Table of mean nearest-neighbour distance and surface energy for films with (010) faces

Below, the mean nearest-neighbour distance and surface energy are listed for 6 films with (010) faces. These values were obtained from calculations with PET-OMAD-S in UPET.

| crystal | crystal structure | film | mean nearest-neighbour distance (Å) | surface energy (J/m²) |
|---|---|---|---|---|
| TiW(010) | Cmmm | 13.7 Å | 2.6788 | 2.40 |
| CuAg2Sn(010) | P2_1/m | 6.9 Å | 2.7129 | 0.85 |
| TiAl2N3(010) | Pmmn | 4.1 Å | 2.0053 | 1.49 |
| Hf2CN(010) | Pmmn | 4.6 Å | 2.1527 | 1.71 |
| Cu2SnS3(010) | Cc | 17.4 Å | 2.2796 | 0.44 |
| GaIn2AsP2(010) | Imm2 | 6.1 Å | 2.4521 | 0.75 |

Of all crystals listed, CuAg2Sn(010) has the largest mean nearest-neighbour distance, at 2.7129 Å, and TiAl2N3(010) the smallest, at 2.0053 Å. Within this table, the surface energy gives no clear indication of the mean nearest-neighbour distance.